# Calculated Drude plasma energy and mean nearest-neighbour distance for crystals that contain molybdenum

I calculated the Drude plasma energy and mean nearest-neighbour distance of 16 crystals that contain molybdenum with PBEsol, using VASP, and collected the results in the following table.

\begin{tabular}{lrrr}
\hline
crystal & structure & Drude plasma energy (eV) & mean nearest-neighbour distance (Å) \\
\hline
Ta2Mo3 & I4/mmm & 7.248 & 2.7311 \\
TiNbMo2 & Heusler & 7.836 & 2.7368 \\
TaNbMoP3 & P3m1 & 3.478 & 2.4823 \\
Ta2WMo3 & P4/mmm & 7.232 & 2.7441 \\
Rh3Mo & P-6m2 & 6.197 & 2.6693 \\
W2Mo & P-3m1 & 7.960 & 2.7251 \\
CoMo3 & Immm & 5.669 & 2.6073 \\
NiPtMo2 & Pmm2 & 4.995 & 2.6640 \\
VMoC2 & R-3m & 6.782 & 2.0975 \\
TiTa2Mo3 & P4/mmm & 7.548 & 2.7464 \\
TiMoGe & P3m1 & 3.306 & 2.6008 \\
Ta2MoN3 & P-6 & 4.245 & 2.0618 \\
TiNbMo2 & Imm2 & 6.155 & 2.6919 \\
AgMo & Pmma & 5.342 & 2.6608 \\
TaMoN2 & P-6m2 & 5.401 & 2.1729 \\
FeNiMo & P3m1 & 6.105 & 2.5061 \\
\hline
\end{tabular}

The largest mean nearest-neighbour distance in the table was found for TiTa2Mo3, at 2.7464 Å, while the smallest mean nearest-neighbour distance was that of Ta2MoN3, at 2.0618 Å. I found that a larger mean nearest-neighbour distance usually went together with a higher Drude plasma energy. NiPtMo2 and VMoC2 went against this. With 2.6640 Å, NiPtMo2 had a larger mean nearest-neighbour distance than VMoC2, which had 2.0975 Å. Even so, the Drude plasma energy of NiPtMo2, 4.995 eV, was lower than that of VMoC2, 6.782 eV. Although the mean nearest-neighbour distance of TaNbMoP3 (2.4823 Å) was very close to that of FeNiMo (2.5061 Å), the Drude plasma energy was clearly different: 3.478 eV for TaNbMoP3 and 6.105 eV for FeNiMo.